The values below are calculated, not measured. They give the bulk modulus, transverse speed of sound and elastic constant C13 of 10 crystals that contain mercury, from PET-OMat-S runs in UPET.

| crystal | bulk modulus (GPa) | transverse speed of sound (km/s) | C13 (GPa) |
|---|---|---|---|
| Al3Ni12Hg (P4/mmm) | 176.3 | 2.9 | 150 |
| Ni2HgSi (P4/mmm) | 132.2 | 1.9 | 98 |
| Cd5HgSeS5 (P31m) | 50.7 | 1.8 | 35 |
| ZnHgSe2 (P6_3mc) | 47.1 | 1.7 | 31 |
| Cd2HgSe2S (P3m1) | 45.4 | 1.6 | 30 |
| Hg4Se3S (P3m1) | 42.8 | 1.4 | 29 |
| Hg5TeSe2S2 (I-4m2) | 41.9 | 1.4 | 37 |
| Cd5HgTe4Se2 (P3m1) | 36.5 | 1.5 | 24 |
| Mg2Hg6Te6SeS (R3m) | 34.2 | 1.4 | 21 |
| Mg2HgTe3 (I-4m2) | 34.1 | 1.5 | 29 |

Al3Ni12Hg has the highest bulk modulus in the table, 176.3 GPa. Mg2HgTe3 has the lowest, 34.1 GPa. As a rule, the bulk modulus is higher where the transverse speed of sound is higher. The rule does not always hold. Among the departures from this tendency is Mg2HgTe3. Its transverse speed of sound of 1.5 km/s exceeds the 1.4 km/s of Hg4Se3S, whereas its bulk modulus (34.1 GPa) is lower than the 42.8 GPa found for Hg4Se3S. The bulk modulus averages 42.7 GPa over the 7 crystals that contain selenium. Over the other crystals it averages 114.2 GPa.